The following table contains calculated values: the Debye temperature, Young's modulus, minimum optical phonon frequency and density of 12 crystals of space group R-3m, obtained with EAM in LAMMPS.

| crystal | elastic Debye temperature (K) | Young's modulus (GPa) | min. optical phonon at Γ (cm⁻¹) | density (g/cm³) |
|---|---|---|---|---|
| W2Mo5 | 428.7 | 347 | 150 | 12.74 |
| TiMo3 | 450.0 | 263 | 134 | 8.71 |
| Ni6Pt | 372.7 | 190 | 47 | 11.35 |
| AlNi | 468.6 | 161 | 196 | 5.81 |
| FeCoPt2 | 270.2 | 160 | 51 | 16.40 |
| AgPt | 247.8 | 151 | 76 | 16.43 |
| FePd4 | 301.7 | 146 | 54 | 11.28 |
| CoAg3 | 272.1 | 113 | 58 | 10.13 |
| AgMo | 258.1 | 106 | 78 | 9.72 |
| Ag2Au5 | 177.7 | 87 | 24 | 16.88 |
| Al5Ag2 | 310.8 | 76 | 44 | 4.99 |
| Al2Cu5Pt | 241.3 | 71 | 68 | 9.12 |

A tendency can be seen in the table: a higher Debye temperature mostly comes with a higher Young's modulus. Compare Al5Ag2 with AgPt. The Debye temperature is higher for Al5Ag2 (310.8 K, against 247.8 K), while the Young's modulus of Al5Ag2 is lower (76 GPa, against 151 GPa). The Young's modulus ranges from 71 GPa for Al2Cu5Pt to 347 GPa for W2Mo5.